**Lattice parameter a and density of states near the Fermi level of crystals of the CdI2 type**

We calculated the lattice parameter a and density of states near the Fermi level of 7 crystals of the CdI2 type with r2SCAN, using VASP, and collected the results in the table. Mean atomic masses were taken from the formulas, not from the calculations.

<table>
<tr><th>crystal</th><th>mean atomic mass (u)</th><th>a (Å)</th><th>DOS within 0.2 eV of the Fermi level (states/eV per atom)</th></tr>
<tr><td>Li2F</td><td>11.0</td><td>2.8429</td><td>0.12</td></tr>
<tr><td>V2N</td><td>38.6</td><td>2.8631</td><td>0.57</td></tr>
<tr><td>Fe2Ni</td><td>56.8</td><td>2.5342</td><td>0.91</td></tr>
<tr><td>Nb2N</td><td>66.6</td><td>3.1224</td><td>0.40</td></tr>
<tr><td>Ag2F</td><td>78.2</td><td>2.9957</td><td>0.11</td></tr>
<tr><td>TiMo2</td><td>79.9</td><td>4.4080</td><td>1.00</td></tr>
<tr><td>Ta2N</td><td>125.3</td><td>3.0778</td><td>0.39</td></tr>
</table>

Compare the lattice parameter a and mean atomic mass columns: a larger lattice parameter a tends to go with a higher mean atomic mass. Not every pair follows this. For Li2F and Fe2Ni the lattice parameter a is 2.8429 Å and 2.5342 Å, and the mean atomic mass is 11.0 u and 56.8 u, so Li2F has the larger lattice parameter a but the lower mean atomic mass.

Here a step down the group does not always shift the lattice parameter a the same way: V2N 2.8631 Å, Nb2N 3.1224 Å, Ta2N 3.0778 Å. The lattice parameter a ranges from 2.5342 Å for Fe2Ni up to 4.4080 Å for TiMo2.